Minimum direct gaps for a set of crystals that contain aluminium

In the table below, 14 crystals that contain aluminium are listed together with their minimum direct gaps, which were calculated with PBEsol using Elk. The structures used here were obtained beforehand by relaxation with PBE. The values of the mean atomic mass follow directly from the chemical formula and are not calculated results.

| crystal | structure | mean atomic mass (u) | minimum direct gap (eV) |
|---|---|---|---|
| NbAlO4 | P-4m2 | 30.6 | 2.16 |
| Al3As2P | P3m1 | 43.6 | 1.93 |
| Al4SbAs3 | P-43m | 56.8 | 0.66 |
| Al4As3P | P-43m | 45.5 | 1.27 |
| AlBSbAs | P3m1 | 58.6 | 0.78 |
| Al2AsP | R3m | 40.0 | 2.04 |
| Al2SbP | R3m | 51.7 | 0.33 |
| NbAlFe2 | Heusler | 57.9 | 0.25 |
| AlGaInP3 | P3m1 | 50.7 | 0.91 |
| GaAlP2 | P-4m2 | 39.7 | 1.59 |
| LiAlO2 | R-3m | 16.5 | 6.21 |
| LaYAl2O6 | R32 | 37.8 | 4.53 |
| YAlO3 | P3m1 | 32.8 | 2.83 |
| AlN | NiAs type | 20.5 | 4.83 |

- For most entries, a larger minimum direct gap is accompanied by a lower mean atomic mass.
- An exception is found in AlBSbAs and Al2SbP: AlBSbAs has the larger minimum direct gap of the two (0.78 eV against 0.33 eV), yet its mean atomic mass is higher than that of Al2SbP (58.6 u against 51.7 u).
- A further exception is given by LaYAl2O6 and NbAlO4. The larger minimum direct gap is found for LaYAl2O6 (4.53 eV against 2.16 eV), yet its mean atomic mass (37.8 u) is higher than that of NbAlO4 (30.6 u).
- In this set, the minimum direct gap is largest for LiAlO2 and smallest for NbAlFe2, with values of 6.21 eV and 0.25 eV.
- A mean minimum direct gap of 3.93 eV is found for the 4 crystals that contain oxygen, compared with 1.46 eV for the rest.